For 8 crystals that contain silicon the table gives effective hole mass and elastic constant C11, each value calculated at the PBEsol level with VASP.

```
crystal       structure  hole mass (mₑ)  C11 (GPa)
GaAuSiSe4           I-4            0.27       58.2
Si2GeC            I-42d            0.84      231.6
NbCoSi     half-Heusler            0.55      363.3
TiSiS4         I4_1/amd            0.98      151.4
Zr5SiN8           F-43m            0.73      350.9
Lu2Si2O7          Fd-3m            1.32      455.9
Si4SnC5             R3m            0.61      419.1
Si2SnC3            P3m1            0.49      382.8
```

If you try to line up the effective hole masses against the elastic constants C11, no clear pattern comes out for these crystals. Lu2Si2O7 comes out with the largest effective hole mass in the table, 1.32 mₑ, while GaAuSiSe4 has the smallest, 0.27 mₑ.